This entry lists 7 crystals that contain nitrogen together with their band gaps, which I obtained from LDA calculations in ABINIT 10.8.3. Before these calculations I relaxed the structures with PBEsol. Mean atomic masses follow from the formulas and are given here only for comparison.

| crystal | band gap (eV) | mean atomic mass (u) |
|---|---|---|
| Zr2CN (Fmmm) | 0.000 | 52.12 |
| HfTi3N2 (Amm2) | 0.000 | 58.35 |
| VMoN2 (P-3m1) | 0.000 | 43.73 |
| GaAlN2 (P4/mmm) | 0.944 | 31.18 |
| Al2InBN4 (P3m1) | 1.280 | 29.45 |
| Al2GaN3 (P-3m1) | 2.737 | 27.62 |
| AlB5N6 (P3m1) | 3.086 | 13.76 |

Averaged over the 4 crystals that contain aluminium, the band gap is 2.012 eV. For the rest it is 0.000 eV. I see the mean atomic mass and the band gap moving in opposite directions in most cases: a crystal with a higher mean atomic mass usually has a smaller band gap.